Molybdenum vacancies in crystals that contain sulfur: defect formation energy and maximum shift of a host atom

Here we compare 14 molybdenum vacancies in crystals that contain sulfur. For each one the table gives the defect formation energy and maximum shift of a host atom. The values come from PET-OMat-S+D3(BJ) calculations in UPET 0.3.1.

```
crystal     crystal structure                                               defect  defect formation energy (eV)  max. shift of a host atom (Å)
WMo3S8                   Pmm2           Mo vacancy (site 1 of 3), cell of 23 atoms                         6.674                           0.03
MoSeS                   P-6m2           Mo vacancy (next to 6 S), cell of 23 atoms                         6.503                           0.04
Mo2SeS3                 P-3m1           Mo vacancy (next to 6 S), cell of 35 atoms                         6.343                           0.07
W2Mo2TeS7                P3m1           Mo vacancy (site 1 of 2), cell of 35 atoms                         6.305                           0.18
WMo3Se2S6               P-6m2           Mo vacancy (site 1 of 2), cell of 35 atoms                         6.260                           0.10
Mo2TeSeS2                P3m1           Mo vacancy (next to 6 S), cell of 23 atoms                         6.194                           0.06
MoTeS                   P-3m1           Mo vacancy (next to 6 S), cell of 35 atoms                         5.545                           0.21
WMoSeS3                  P3m1                         Mo vacancy, cell of 23 atoms                         5.526                           0.14
Mo2Se3S                  Imm2  Mo vacancy (next to 2 S and 4 Se), cell of 23 atoms                         5.411                           0.10
W2Mo2Se3S5               P3m1           Mo vacancy (site 2 of 2), cell of 35 atoms                         5.357                           0.16
WMo3Se6S2                  Cm           Mo vacancy (site 1 of 3), cell of 23 atoms                         5.306                           0.36
Mo4TeSeS6                  Cm           Mo vacancy (site 4 of 4), cell of 23 atoms                         4.949                           0.36
W2Mo2Se7S                P3m1           Mo vacancy (site 2 of 2), cell of 35 atoms                         4.752                           0.07
Mo2TeS3                  P3m1  Mo vacancy (next to 3 S and 3 Te), cell of 23 atoms                         3.799                           0.23
```

The table shows a trend. The defect formation energy is usually lower in crystals whose maximum shift of a host atom is larger. The Mo vacancy in W2Mo2Se7S has a maximum shift of a host atom of 0.07 Å and a defect formation energy of 4.752 eV. The Mo vacancy in MoTeS has a larger maximum shift of a host atom, 0.21 Å. Its defect formation energy, 5.545 eV, is nonetheless higher. This pair goes against the trend. We see the same break with the Mo vacancy in W2Mo2TeS7 and the Mo vacancy in Mo2Se3S. For the Mo vacancy in W2Mo2TeS7, the maximum shift of a host atom is 0.18 Å and the defect formation energy is 6.305 eV. For the Mo vacancy in Mo2Se3S, the maximum shift of a host atom is 0.10 Å and the defect formation energy is 5.411 eV. So the Mo vacancy in W2Mo2TeS7 has the larger maximum shift of a host atom, yet its defect formation energy is higher.

The defects have no charge, and their energies assume exchange of atoms with the pure elements.